We calculated the defect formation energy, outward shift of the neighbours and maximum gap near the Fermi level of 7 carbon vacancies in crystals that contain carbon with PBE. The runs were done in Quantum ESPRESSO 7.5. The table shows the results.

```
crystal,crystal structure,defect,defect formation energy (eV),mean outward shift of neighbours (Å),max. gap near the Fermi level (eV)
C,diamond,"C vacancy, cell of 31 atoms",6.37,0.119,1.854
SiC,P6_3mc,"C vacancy (site 1 of 3), cell of 47 atoms",3.55,0.041,0.833
Si3Pb2C5,C2,"C vacancy (site 2 of 3), cell of 29 atoms",0.98,0.196,0.773
In2CS,R3m,"C vacancy, cell of 27 atoms",-0.77,0.040,0.758
CaSc2CO2,I4/mmm,"C vacancy, cell of 29 atoms",1.39,0.426,0.401
HfSiC2,P3m1,"C vacancy (next to 1 Hf and 3 Si), cell of 31 atoms",1.77,0.033,0.282
Y3C2I,P-3m1,"C vacancy, cell of 23 atoms",1.19,0.100,0.242
```

The outward shift of the neighbours is largest for the C vacancy in CaSc2CO2 (0.426 Å) and smallest for the C vacancy in HfSiC2 (0.033 Å). The outward shift of the neighbours varies without a clear pattern as the maximum gap near the Fermi level changes.

Defect energies here are for neutral defects. Atoms come from or go to the pure elements.